The values of outward shift of the neighbours and maximum atomic spin moment below were calculated, not measured. They cover 13 point defects in crystals that contain iron and were obtained with PBEsol in VASP.

```
crystal   crystal structure                                             defect  mean outward shift of neighbours (Å)  max. spin moment of an atom (μB)
ZnFe5O8               F-43m         Fe vacancy (6-fold site), cell of 27 atoms                                   0.2                             3.655
FeSbO3                  R3m                       Sb vacancy, cell of 29 atoms                                   0.1                             3.662
CaTaFe4               F-43m                       Ta vacancy, cell of 23 atoms                                   0.0                             1.685
FeCo              CsCl type                Co-on-Fe antisite, cell of 32 atoms                                   0.0                             2.711
Fe3Co3O8               R-3m  Fe-on-Co antisite (6-fold site), cell of 28 atoms                                   0.0                             2.224
FePd              NiAs type                       Fe vacancy, cell of 35 atoms                                   0.0                             2.913
LiFeP                P4/nmm                Fe-on-Li antisite, cell of 24 atoms                                   0.0                             2.752
Mg3FeF8                Cmmm          F vacancy (site 1 of 3), cell of 23 atoms                                   0.0                             3.600
FeSi                  P2_13                       Fe vacancy, cell of 31 atoms                                   0.0                             0.518
ZrFe2           cubic Laves                Fe-on-Zr antisite, cell of 24 atoms                                   0.0                             2.733
Fe2P                  P-62m          P vacancy (site 1 of 2), cell of 26 atoms                                   0.0                             2.343
Fe3Pt            Cu3Au type                       Pt vacancy, cell of 31 atoms                                  −0.1                             2.627
FeBO3                  R-3c                 B-on-Fe antisite, cell of 40 atoms                                  −0.1                             3.843
```

For the maximum atomic spin moment, the Fe vacancy in FeSi marks the low end of the table and the B-on-Fe antisite in FeBO3 the high end. In these data, the maximum atomic spin moment does not follow the outward shift of the neighbours in any clear way. The 4 crystals that contain oxygen have a mean maximum atomic spin moment of 3.346 μB. The others average 2.431 μB.